Calculated mean nearest-neighbour distance, density and density of states near the Fermi level of crystals of space group I4/mcm

Calculations with PBE, carried out in VASP, gave the mean nearest-neighbour distance, density and density of states near the Fermi level of 7 crystals of space group I4/mcm shown in the table. The mean atomic mass was not calculated but followed directly from the formula of each crystal.

```
crystal	mean nearest-neighbour distance (Å)	density (g/cm³)	DOS within 0.2 eV of the Fermi level (states/eV per atom)	mean atomic mass (u)
SrRuO3	2.1158	6.322	0.437	47.34
ZnPb2	3.0428	9.964	0.427	159.93
CaRuO3	2.0756	5.360	0.520	37.83
Hf2Si	2.7325	11.389	0.414	128.35
Sc2Co	2.7127	4.420	1.237	49.62
Hf2Al	2.8141	10.418	1.028	127.99
Zr2Ga	2.8327	6.810	0.994	84.06
```

The largest mean nearest-neighbour distance in the set belonged to ZnPb2, at 3.0428 Å, while CaRuO3 had the smallest mean nearest-neighbour distance, at 2.0756 Å. The mean nearest-neighbour distance tended to be larger where the mean atomic mass was higher, with some exceptions. For Hf2Si and Zr2Ga, the relation was reversed: Hf2Si had the higher mean atomic mass (128.35 u, compared with 84.06 u), yet its mean nearest-neighbour distance (2.7325 Å) was smaller than that of Zr2Ga (2.8327 Å).